### Crystals that contain oxygen: computed mean nearest-neighbour distance and density

For 15 crystals that contain oxygen, mean nearest-neighbour distance and density were calculated with MACE-MPA-0 in MACE 0.3.16. The table sums up what came out. The average atomic mass needs no calculation of this kind, since the formula fixes it.

```
crystal     structure  mean nearest-neighbour distance (Å)  density (g/cm³)  mean atomic mass (u)
NaLiTi4O6       P-3m1                                 2.12             4.41                  26.4
BeO         rock salt                                 1.83             3.40                  12.5
SrCaIrO4         I4mm                                 2.10             6.67                  54.8
Sm2TiAlO6      P4/mmm                                 2.04             6.95                  47.2
Mg2ZnO3         P-6m2                                 2.02             3.92                  27.0
La2AlFeO6      P4/mmm                                 2.07             6.50                  45.7
Ti3InO6            R3                                 2.00             5.22                  35.4
In2O3            Pbca                                 2.15             7.09                  55.5
WGeO4          P4/mmm                                 2.14             8.77                  53.4
GeSn3O8          Pmm2                                 2.00             6.50                  46.4
SrRu2PbO6       I-42m                                 2.13             7.75                  59.3
LuY2ScO6           Cm                                 2.14             5.71                  49.4
MgSc2Si2O8      P-3c1                                 1.73             2.85                  23.0
La2ScTaO7        Cmmm                                 2.15             6.41                  56.0
NaHf2BiO6       I-42m                                 2.18             8.45                  68.5
```

Sorting by mean atomic mass mostly sorts by density as well: crystals with a higher mean atomic mass generally show a higher density. La2ScTaO7 and Sm2TiAlO6 are a case where it does not hold. La2ScTaO7 has 56.0 u for mean atomic mass and Sm2TiAlO6 has 47.2 u, yet the density of La2ScTaO7 is lower, at 6.41 g/cm³ against 6.95 g/cm³. La2ScTaO7 has the heavier atoms, but Sm2TiAlO6 is still denser. The atoms of La2ScTaO7 each take up 14.499 Å³, while those of Sm2TiAlO6 take up 11.266 Å³. Another exception is LuY2ScO6 compared with La2AlFeO6. LuY2ScO6 has the higher mean atomic mass (49.4 u against 45.7 u), yet its density of 5.71 g/cm³ is lower than the 6.50 g/cm³ of La2AlFeO6. The lower density of LuY2ScO6 comes entirely from the space its atoms take up. Its volume per atom is 14.361 Å³, against 11.668 Å³ for La2AlFeO6, which more than cancels the heavier atoms. The highest density in the table belongs to WGeO4, at 8.77 g/cm³, and the lowest to MgSc2Si2O8, at 2.85 g/cm³.